## Results for crystals that contain aluminium: maximum zone-centre phonon frequency without LO shift, minimum optical phonon frequency, bulk modulus and volume per atom

Listed below are 11 crystals that contain aluminium with their maximum zone-centre phonon frequency without LO shift, minimum optical phonon frequency, bulk modulus and volume per atom. All values were calculated with MACE-MPA-0, using MACE.

| crystal | max. phonon at Γ, no LO shift (cm⁻¹) | min. optical phonon at Γ (cm⁻¹) | bulk modulus (GPa) | volume per atom (Å³) |
|---|---|---|---|---|
| TiAlCu (Imma) | 424.53 | 88 | 121.00 | 14.7 |
| Al8CoNi4Cu (P2/m) | 351.21 | 118 | 140.82 | 13.3 |
| Al2Co3Pt3 (Fmmm) | 296.42 | 16 | 207.20 | 13.5 |
| AlIn5As2P4 (Cm) | 388.50 | 56 | 67.67 | 26.4 |
| AlCoCu2 (R3m) | 288.73 | 87 | 132.43 | 12.2 |
| CaZnAl8Co2 (Cmmm) | 447.48 | 63 | 78.75 | 17.4 |
| Sc4Al3N7 (R3m) | 693.29 | 93 | 219.69 | 10.2 |
| AlCoBi2O6 (P4/mmm) | 609.33 | -244 | 142.11 | 11.1 |
| InAlSb2 (R3m) | 289.44 | 40 | 44.54 | 32.9 |
| HfAlCoRh (P4mm) | 299.76 | 114 | 182.35 | 14.6 |
| Al4NiCu2Pt (P4/mmm) | 332.53 | 66 | 152.11 | 13.2 |

- The bulk modulus and the minimum optical phonon frequency appear unrelated across this table.
- The lowest minimum optical phonon frequency is that of AlCoBi2O6, -244 cm⁻¹. The highest is that of Al8CoNi4Cu, 118 cm⁻¹.
- The bulk modulus hardly differs between Al8CoNi4Cu and AlCoBi2O6, 140.82 GPa and 142.11 GPa. Their minimum optical phonon frequency does: 118 cm⁻¹ and -244 cm⁻¹.

The table lists imaginary frequencies as negative values. Where one appears, the structure is not stable in this form.